The table below lists the Young's modulus, electronic permittivity and volume per atom of 18 crystals of space group C2, all calculated with PBEsol in the unnamed code.

```
crystal	Young's modulus (GPa)	electronic relative permittivity	volume per atom (Å³)
MgGa2Te2Se2	44	8.16	28.21
AlAgSiTe2Se2	49	9.03	26.75
GeSn3S8	21	5.95	26.73
Be2Cd2Te3Se	65	8.11	25.82
Ge3SnS8	29	6.08	24.57
GaPSe2S2	37	6.88	23.77
Na2Al2SeS3	30	4.34	23.08
Al4GaInAs2P4	106	9.66	21.92
Al2Ag2SeS3	54	6.44	21.45
Lu4S5O	82	6.57	21.07
Al2Au2SeS3	51	8.12	20.84
Ti2SiGeO8	39	2.69	20.47
TiSi2GeO8	37	2.65	16.53
SiGe2SnO8	40	2.97	15.31
Lu4SO5	119	4.83	14.92
Y2ScCuAg2O6	97	5.44	14.89
Ga3As2PO12	56	3.02	13.54
YScSi2O7	167	3.46	12.09
```

- The electronic permittivity spans from 2.65 for TiSi2GeO8 up to 9.66 for Al4GaInAs2P4.
- On the whole, a larger volume per atom goes along with a higher electronic permittivity in this set.
- The trend breaks for GeSn3S8 relative to Al2Au2SeS3, where a larger volume per atom (26.73 Å³ rather than 20.84 Å³) comes with an electronic permittivity that is lower, namely 5.95 rather than 8.12.
- Be2Cd2Te3Se versus Al4GaInAs2P4 breaks the pattern too. Although Be2Cd2Te3Se is the one with the larger volume per atom (25.82 Å³, where Al4GaInAs2P4 has 21.92 Å³), its electronic permittivity is lower, with 8.11 for Be2Cd2Te3Se compared with 9.66 for Al4GaInAs2P4.
- AlAgSiTe2Se2 and GeSn3S8 are close in volume per atom (26.75 Å³ compared with 26.73 Å³) while their electronic permittivity values, 9.03 and 5.95, are well apart.